# Table of minimum direct gaps for crystals of three elements

This table gives minimum direct gaps for 9 crystals of three elements. The values are not measured. They were calculated with WC, using FLEUR. Before these calculations, the structures had been relaxed with PBEsol, which is a different method. The mean atomic mass follows from the chemical formula alone, so it is not a calculated result.

```
crystal,structure,minimum direct gap (eV),mean atomic mass (u)
ScGaO3,R32,3.894,33
LiSrH3,cubic perovskite,2.733,20
YCuO2,R-3m,2.658,46
Ca3AsF3,Pm-3m,2.256,36
Sc2InN3,Immm,1.595,41
TiGeO4,Cmmm,1.229,31
MgCd2Te3,P3m1,1.014,105
ZnCdTe2,P-4m2,0.822,108
AlIn2N3,I-4m2,0.472,50
```

The minimum direct gap is largest for ScGaO3, at 3.894 eV, and smallest for AlIn2N3, at 0.472 eV. The table shows a tendency for the minimum direct gap to decrease as the mean atomic mass increases. Some crystals do not fit this tendency. The tendency does not hold for YCuO2 and TiGeO4. For YCuO2, the mean atomic mass is 46 u and the minimum direct gap is 2.658 eV. For TiGeO4, they are 31 u and 1.229 eV. So YCuO2 has the higher mean atomic mass but the larger minimum direct gap. Split the table in two groups. The 3 crystals that contain oxygen have a mean minimum direct gap of 2.594 eV, and all others have a mean of 1.482 eV.